Table lists 8 crystals of three elements with minimum direct gap and effective electron mass, calculated with rVV10 in VASP 6.6.1. Input structures: relaxed with r2SCAN. The mean atomic mass column comes from the formula, not from the calculations.

| crystal | mean atomic mass (u) | minimum direct gap (eV) | electron mass (mₑ) |
|---|---|---|---|
| TiZnN2 (P3m1) | 35.32 | 1.35 | 1.7 |
| ScGaO3 (Cm) | 32.54 | 2.84 | 0.4 |
| Zn2SeS (P3m1) | 60.45 | 1.15 | 0.1 |
| ZrHfO4 (Pc) | 55.62 | 3.88 | 1.5 |
| Li7BiO6 (R3) | 25.25 | 2.29 | 0.7 |
| Li7SbO6 (R3) | 19.02 | 3.95 | 0.7 |
| K2PtF4 (P4/mmm) | 49.90 | 1.67 | 1.9 |
| Ga2InP3 (I-4m2) | 57.86 | 1.01 | 0.1 |

Li7SbO6 has the largest minimum direct gap in the table, 3.95 eV. Ga2InP3 has the smallest, 1.01 eV. Where the minimum direct gap is larger, the mean atomic mass is mostly lower. Exception: ZrHfO4 has the larger minimum direct gap (3.88 eV vs 1.35 eV for TiZnN2), but its mean atomic mass is higher (55.62 u vs 35.32 u). 4 crystals contain oxygen. Their mean minimum direct gap is 3.24 eV, against 1.29 eV for the rest. Similar minimum direct gap, different mean atomic mass: ZrHfO4 (3.88 eV, 55.62 u) and Li7SbO6 (3.95 eV, 19.02 u).